Results for crystals that contain aluminium: volume per atom and maximum zone-centre phonon frequency without LO shift

The table lists the volume per atom and maximum zone-centre phonon frequency without LO shift of 9 crystals that contain aluminium, calculated with MACE-MPA-0 in MACE.

| crystal | volume per atom (Å³) | max. phonon at Γ, no LO shift (cm⁻¹) |
|---|---|---|
| BaHfAl2O6 (I-42m) | 11.11 | 680.3 |
| Al9AgIrRu (P4mm) | 14.92 | 325.6 |
| Al3Ir2 (P-3m1) | 15.85 | 339.6 |
| Al5NiCuPt2 (P3m1) | 16.63 | 292.7 |
| AlAg3 (Cu3Au type) | 17.19 | 179.3 |
| Al4GaP5 (Imm2) | 20.74 | 441.2 |
| Al6As5P (P3m1) | 23.03 | 394.4 |
| Al2GaAs3 (P3m1) | 23.47 | 337.5 |
| Al4SbAs2P (Pmm2) | 23.99 | 383.3 |

The largest volume per atom belongs to Al4SbAs2P and the smallest volume per atom to BaHfAl2O6. In this set, knowing the volume per atom gives no useful indication of the maximum zone-centre phonon frequency without LO shift. Of the entries, 3 contain arsenic. Their mean volume per atom is 23.50 Å³, compared with 16.07 Å³ for the remainder.